Lattice parameter a and maximum zone-centre phonon frequency without LO shift of crystals of space group P-3m1 that contain sulfur, as calculated

Each row is one of 8 crystals of space group P-3m1 that contain sulfur, and the columns give the lattice parameter a and maximum zone-centre phonon frequency without LO shift. The numbers are calculated, using PBEsol as implemented in CP2K.

```
crystal    a (Å)  max. phonon at Γ, no LO shift (cm⁻¹)
Hf2As2S     3.70                                266.45
Hf2P2S      3.84                                357.96
Al2GaInS6   3.90                                482.77
CdPb2S3     4.11                                240.82
Hf2SN2      3.54                                624.63
AlAuS2      3.48                                383.09
ScGa2InS6   3.94                                355.17
Bi2SbS3     4.44                                217.52
```

Of all the crystals here, Bi2SbS3 has the largest lattice parameter a, at 4.44 Å, and AlAuS2 has the smallest, at 3.48 Å. As a rough pattern, crystals with a larger lattice parameter a tend to have a lower maximum zone-centre phonon frequency without LO shift, though not every pair follows it. One pair that breaks the pattern is Al2GaInS6 and Hf2As2S. The lattice parameter a of Al2GaInS6 is 3.90 Å and that of Hf2As2S is 3.70 Å, yet the maximum zone-centre phonon frequency without LO shift of Al2GaInS6, 482.77 cm⁻¹, is higher than the 266.45 cm⁻¹ of Hf2As2S. The 3 crystals that contain hafnium have a mean lattice parameter a of 3.69 Å. For the rest, the mean is 3.97 Å.